This table holds calculated values for 11 films that contain cobalt. It gives their density of states near the Fermi level, surface energy, maximum atomic spin moment and work function. PBE in VASP was used.

| crystal | crystal structure | film | DOS within 0.2 eV of the Fermi level (states/eV per atom) | surface energy (J/m²) | max. spin moment of an atom (μB) | work function (eV) |
|---|---|---|---|---|---|---|
| TaCo2(10-10) | P6_3/mmc | 4.1 Å | 1.26 | 2.7 | 0.9 | 4.1 |
| FeCo(100) | C2/m | 4.2 Å | 1.62 | 2.6 | 3.0 | 3.9 |
| Co2Si(100) | Pnma | 7.3 Å | 1.13 | 2.3 | 1.5 | 4.5 |
| FeCo2(0001) | CdI2 type | 18.5 Å | 1.20 | 2.2 | 2.5 | 4.9 |
| Co2Rh(11-20) | CdI2 type | 5.2 Å | 1.17 | 2.2 | 1.9 | 4.5 |
| Co3NiCu(010) | Imm2 | 3.5 Å | 1.34 | 2.1 | 1.8 | 4.7 |
| MnGaCo2(110) | Heusler | 8.1 Å | 0.93 | 2.1 | 3.3 | 4.6 |
| CrCoSi2(001) | P2_1 | 4.6 Å | 0.70 | 2.1 | 2.7 | 4.1 |
| AlCo(10-10) | R-3m | 4.7 Å | 0.69 | 1.5 | 1.4 | 4.3 |
| Al2Co(10-10) | P-3m1 | 4.8 Å | 0.84 | 1.2 | 1.6 | 4.1 |
| LiCoO2(110) | P4/mmm | 8.3 Å | 0.49 | 0.2 | 2.3 | 4.7 |

The density of states near the Fermi level and the surface energy tend to rise together. A higher density of states near the Fermi level mostly goes with a higher surface energy. Compare Co3NiCu(010) and Co2Si(100). Co3NiCu(010) has a higher density of states near the Fermi level, 1.34 states/eV per atom against 1.13 states/eV per atom. Yet its surface energy is lower, 2.1 J/m² against 2.3 J/m². The density of states near the Fermi level ranges from 0.49 states/eV per atom for LiCoO2(110) to 1.62 states/eV per atom for FeCo(100).